Calculated lattice parameter a and elastic constant C44 for crystals of the Cu3Au type

The table lists 8 crystals of the Cu3Au type with their lattice parameter a and elastic constant C44. All values were calculated with LDA in GPAW.

```
crystal   a (Å)  C44 (GPa)
FeNi3    3.4489      159.2
VRh3     3.7331      227.3
TaRh3    3.8247      217.1
CuAu3    3.9609       54.2
LiAu3    3.9699       51.6
VAu3     4.0295       43.4
Zn3Sn    4.0524        1.3
InAg3    4.0848       49.6
```

At the top of the range lies VRh3, with an elastic constant C44 of 227.3 GPa. At the bottom lies Zn3Sn, with 1.3 GPa. On the whole, the lattice parameter a is smaller where the elastic constant C44 is higher. This is a tendency, not a law. Compare VRh3 and FeNi3. The elastic constant C44 of VRh3 is higher, at 227.3 GPa against 159.2 GPa. Yet its lattice parameter a is larger: 3.7331 Å against 3.4489 Å. On average, the elastic constant C44 is 49.7 GPa for the 3 crystals that contain gold, and 130.9 GPa for the rest.